## Volume per atom, density and band gap of crystals of space group P-3m1 that contain silver

The volume per atom, density and band gap given here for 7 crystals of space group P-3m1 that contain silver were obtained by calculation, with SCAN as the method and VASP 6.6.1 as the code.

| crystal | volume per atom (Å³) | density (g/cm³) | band gap (eV) |
|---|---|---|---|
| AlAg | 16.41 | 6.82 | 0.000 |
| NiCu2Ag | 12.61 | 9.67 | 0.000 |
| InCu2Ag | 15.86 | 9.16 | 0.000 |
| Ga3Ag2 | 18.34 | 7.70 | 0.000 |
| Ag2PtF6 | 12.60 | 7.68 | 2.290 |
| KAgI2 | 35.09 | 4.74 | 2.755 |
| KAgCl2 | 25.16 | 3.60 | 3.118 |

Among all entries, KAgI2 shows the largest volume per atom and Ag2PtF6 the smallest volume per atom, with values of 35.09 Å³ and 12.60 Å³ respectively. The two properties tend to move in opposite directions: where the density is higher, the volume per atom is usually smaller.

The comparison between InCu2Ag and Ag2PtF6 departs from this pattern, since InCu2Ag has the higher density, 9.16 g/cm³ against 7.68 g/cm³, while its volume per atom is larger, 15.86 Å³ against 12.60 Å³. That InCu2Ag is denser than Ag2PtF6 while having the larger volume per atom is explained entirely by the masses of the atoms. In InCu2Ag they average 87 u, in Ag2PtF6 they average 58 u, and density is the mean atomic mass over the volume per atom.